The table below collects the minimum direct gaps for 8 crystals that contain aluminium, computed with revTPSS in VASP 6.6.1. Just so it's clear where the structures come from, they had been relaxed with PBE beforehand, not with the method used for these values. One column doesn't come from the calculations at all. The mean atomic mass follows directly from each formula.

```
crystal           minimum direct gap (eV)  mean atomic mass (u)
KAlF4 (I-4m2)                        6.79                  23.7
AlN (wurtzite)                       4.00                  20.5
AlGa3O6 (R3)                         3.21                  33.2
ScAl2BN4 (P3m1)                      2.34                  20.7
Sc3AlInN5 (R3m)                      1.69                  34.7
VAlO4 (I-4m2)                        0.80                  23.7
AlIn2AsP2 (P3m1)                     0.65                  65.6
Al3As2N (I-4m2)                      0.29                  40.8
```

As a rough rule in this table, a higher mean atomic mass goes along with a smaller minimum direct gap, with some exceptions. Not every pair fits. With 23.7 u, KAlF4 has a higher mean atomic mass than ScAl2BN4 (20.7 u), and still its minimum direct gap of 6.79 eV is larger than that of ScAl2BN4, 2.34 eV. Of all the crystals here, KAlF4 gives the largest minimum direct gap, 6.79 eV, and Al3As2N the smallest minimum direct gap, 0.29 eV.